The table below lists the effective hole mass, effective electron mass and energy above the bulk of 14 single layers. All values were calculated with r2SCAN+rVV10 in VASP.

| crystal | hole mass (mₑ) | electron mass (mₑ) | energy above the bulk (J/m²) |
|---|---|---|---|
| GeH | 0.11 | 0.07 | 0.162 |
| InSe | 4.10 | 0.20 | 0.236 |
| ScInTe3 | 0.24 | 0.32 | 0.257 |
| SnSeS | 0.38 | 0.34 | 0.267 |
| SnSe2 | 0.36 | 0.32 | 0.269 |
| PbBi2Te4 | 0.27 | 0.11 | 0.298 |
| MoTe4Br | 0.65 | 0.46 | 0.301 |
| ZnPbO2 | 0.55 | 0.45 | 0.350 |
| MoSe2 | 0.60 | 0.50 | 0.359 |
| WTe2 | 0.39 | 0.30 | 0.362 |
| SnPbTe2 | 0.09 | 0.11 | 0.431 |
| Sn2SeS | 0.15 | 0.14 | 0.492 |
| Ge5Sn3Se4S4 | 0.47 | 0.29 | 0.506 |
| NiH2O2 | 1.15 | 0.71 | 0.690 |

Crystals with a larger effective hole mass mostly have a larger effective electron mass as well. Here is one case that does not fit: the effective hole mass is 4.10 mₑ for InSe and 0.38 mₑ for SnSeS, while the effective electron mass is 0.20 mₑ for InSe and 0.34 mₑ for SnSeS, so InSe has the smaller effective electron mass of the two.